Table of degree of spin polarisation near the Fermi level, net spin moment per atom and density of states near the Fermi level for crystals that contain gadolinium

The following table contains the degree of spin polarisation near the Fermi level, net spin moment per atom and density of states near the Fermi level of 7 crystals that contain gadolinium. None of the values are measured. They were obtained from calculations with r2SCAN in the unnamed code. Before these calculations, the structures had been relaxed with PBE. The mean atomic mass is not a result of the calculations. It follows directly from the chemical formula.

| crystal | structure | degree of spin polarisation (%) | net moment per atom (μB) | DOS within 0.2 eV of the Fermi level (states/eV per atom) | mean atomic mass (u) |
|---|---|---|---|---|---|
| GdPdRuSi2 | I-4m2 | 0.2 | 1.45 | 0.410 | 84 |
| GdZnHgPt | F-43m | 3.4 | 1.81 | 0.519 | 155 |
| KGdRu2S6 | P4/mmm | 5.3 | 0.82 | 0.740 | 59 |
| GdCdHgPt | F-43m | 6.2 | 1.83 | 0.539 | 166 |
| GdAgHgPt | F-43m | 20.2 | 1.83 | 0.483 | 165 |
| GdYP2 | R-3m | 36.6 | 1.75 | 0.073 | 77 |
| GdYAs2 | R-3m | 37.1 | 1.75 | 0.073 | 99 |

The mean atomic mass and the net spin moment per atom tend to rise together: most crystals with a higher mean atomic mass also have a larger net spin moment per atom. A case that does not fit is that of GdPdRuSi2 and GdYP2. The mean atomic mass is 84 u for GdPdRuSi2 and 77 u for GdYP2, and the net spin moment per atom is 1.45 μB and 1.75 μB, so the crystal with the higher mean atomic mass here has the smaller net spin moment per atom. The 3 crystals that contain mercury have a mean net spin moment per atom of 1.82 μB, compared with 1.44 μB for the others.